### Shear modulus, mean nearest-neighbour distance and Debye temperature across crystals of two elements

For 18 crystals of two elements, we calculated the shear modulus, mean nearest-neighbour distance and Debye temperature with HSE06 in VASP, and the results are gathered in the table below. We should keep in mind that the mean atomic mass comes from the formula alone, not from the calculations.

```
crystal    structure  mean atomic mass (u)  shear modulus (GPa)  mean nearest-neighbour distance (Å)  elastic Debye temperature (K)
ZnS         wurtzite                    49                 34.0                                2.349                         354.97
AlN         wurtzite                    20                132.1                                1.886                         961.02
SiO2           I-42d                    20                 32.4                                1.609                         505.56
SrO      zinc blende                    52                 16.1                                2.421                         243.66
CdSe        wurtzite                    96                 16.1                                2.660                         187.00
TiO2           Fd-3m                    27                 19.1                                1.801                         376.83
SiSn          P6_3mc                    73                 44.0                                2.596                         343.08
Au2Se          Pn-3m                   158                  4.8                                2.409                          80.40
GaN         wurtzite                    42                117.0                                1.946                         643.11
Ag2Se          Pn-3m                    98                  1.2                                2.468                          50.81
InP         wurtzite                    73                 35.6                                2.552                         308.80
ZnO         wurtzite                    41                 46.7                                1.983                         421.38
SnO2           I-42d                    50                  8.5                                1.934                         179.56
SiGe          P6_3mc                    50                 64.4                                2.398                         480.19
GaP         wurtzite                    50                 57.1                                2.360                         450.43
Ta2O5           C2/m                    63                 26.7                                1.870                         273.29
SrO         P6_3/mmc                    52                 27.5                                2.467                         312.17
SiC           P6_3mc                    20                202.5                                1.880                        1190.43
```

There is a general tendency for the shear modulus to be higher in crystals whose Debye temperature is higher. Compare TiO2 with InP. Although the Debye temperature of TiO2 (376.83 K) is higher than that of InP (308.80 K), the shear modulus of TiO2 (19.1 GPa) is lower than that of InP (35.6 GPa).